**Outward shift of the neighbours and defect formation energy in a set of oxygen vacancies**

For this part of the report we calculated the outward shift of the neighbours and defect formation energy of 9 oxygen vacancies using r2SCAN+D3(BJ)-ATM in the unnamed code, and the results are collected in the table.

```
crystal	crystal structure	defect	mean outward shift of neighbours (Å)	defect formation energy (eV)
ThSO	P4/nmm	O vacancy, cell of 23 atoms	0.05	6.41
ScAlIn2O6	P-6m2	O vacancy (next to 3 Al), cell of 39 atoms	0.05	6.63
ScZnAlO4	R3m	O vacancy (next to 1 Al and 3 Sc), −3% biaxial strain in the (0001) plane, cell of 27 atoms	-0.01	7.26
AlInO3	R3c	O vacancy, cell of 39 atoms	-0.03	5.35
Mg5Zn2O7	C2/m	O vacancy (next to 4 Mg and 2 Zn), cell of 55 atoms	-0.04	6.16
In2O3	R-3c	O vacancy, cell of 39 atoms	-0.05	4.28
Ba2IrO4	I4/mmm	O vacancy (next to 2 Ir), cell of 34 atoms	-0.17	3.53
GeO2	P3_221	O vacancy, cell of 26 atoms	-0.26	3.41
Sc2GaInO6	Cm	O vacancy (next to 2 Ga), cell of 29 atoms	-0.35	5.38
```

Most of the time, the crystals whose defect formation energy is higher are also the ones whose outward shift of the neighbours is larger. One case that goes against this is the O vacancy in Sc2GaInO6 compared with the O vacancy in In2O3. With a defect formation energy of 5.38 eV against 4.28 eV, the O vacancy in Sc2GaInO6 has the higher defect formation energy, but its outward shift of the neighbours of −0.35 Å is smaller than the −0.05 Å of the O vacancy in In2O3. Looking at the defect formation energy, the two ends are the O vacancy in ScZnAlO4 (7.26 eV) and the O vacancy in GeO2 (3.41 eV). The 3 crystals that contain scandium have a mean defect formation energy of 6.42 eV, compared with 4.86 eV for the others.

For these neutral defects, the energies assume that atoms are exchanged with the pure elements.